Calculated density and mean nearest-neighbour distance for crystals that contain tantalum

This table holds density and mean nearest-neighbour distance of 12 crystals that contain tantalum. Each value is a PBE+D3(BJ) result from VASP 6.6.1.

| crystal | density (g/cm³) | mean nearest-neighbour distance (Å) |
|---|---|---|
| TaWTeSe3 (P3m1) | 9.3 | 2.5989 |
| TaTeSe (P3m1) | 9.2 | 2.6771 |
| TaSe2 (C2/m) | 8.9 | 2.5568 |
| TaReSe2S2 (R3m) | 8.7 | 2.4680 |
| TaNbTe4 (P-3m1) | 8.5 | 2.7880 |
| Ta4SnSe10 (R3m) | 8.2 | 2.6260 |
| TaMo3Te3Se5 (Pm) | 7.9 | 2.5883 |
| TaNbW2Se4S4 (Pm) | 7.8 | 2.4652 |
| Ta2ReWS8 (Pmm2) | 7.7 | 2.4122 |
| Ta3NbSe4S4 (P3m1) | 7.4 | 2.5200 |
| TaPtS4 (P2/m) | 7.3 | 2.4251 |
| Ta2Se3S2 (C2/m) | 7.2 | 2.4649 |

As a rule, where the mean nearest-neighbour distance is larger, the density is higher too. Against the trend, TaNbTe4 has a larger mean nearest-neighbour distance than TaWTeSe3, 2.7880 Å against 2.5989 Å, and a density that is lower, 8.5 g/cm³ against 9.3 g/cm³. Mean density: 7.7 g/cm³ for the 6 crystals that contain sulfur, 8.7 g/cm³ for the others. Of all entries, TaWTeSe3 shows the highest density (9.3 g/cm³) and Ta2Se3S2 the lowest (7.2 g/cm³). Calculations of this kind do not show whether all these crystals can be made. Some exist only on paper.